We list 8 crystals of two elements in the table below. Each row shows the formation energy, Drude plasma energy and mean nearest-neighbour distance of one crystal. These values were computed with r2SCAN in the unnamed plane-wave code.

| crystal | formation energy (eV/atom) | Drude plasma energy (eV) | mean nearest-neighbour distance (Å) |
|---|---|---|---|
| Au2Pd (I4/mmm) | -0.09 | 6.64 | 2.801 |
| CuPd (R-3m) | -0.09 | 6.72 | 2.627 |
| InCu5 (P-62m) | 0.02 | 8.11 | 2.581 |
| TaPd2 (Immm) | -0.46 | 5.49 | 2.771 |
| CuSn2 (fluorite) | 0.10 | 8.81 | 2.783 |
| TaRh (P4/mmm) | -0.50 | 7.46 | 2.783 |
| Ta3Nb (Fm-3m) | 0.01 | 8.85 | 2.862 |
| NbPd2 (Immm) | -0.44 | 6.00 | 2.796 |

The table shows a tendency. The Drude plasma energy mostly grows with the formation energy. Au2Pd and TaRh go against this tendency. The formation energy of Au2Pd is higher, at -0.09 eV/atom against -0.50 eV/atom. Yet its Drude plasma energy is lower, at 6.64 eV against 7.46 eV.

The Drude plasma energy ranges from 5.49 eV for TaPd2 to 8.85 eV for Ta3Nb. Consider the 4 crystals that contain palladium. Their Drude plasma energy has a mean of 6.21 eV. The other crystals have a mean Drude plasma energy of 8.31 eV.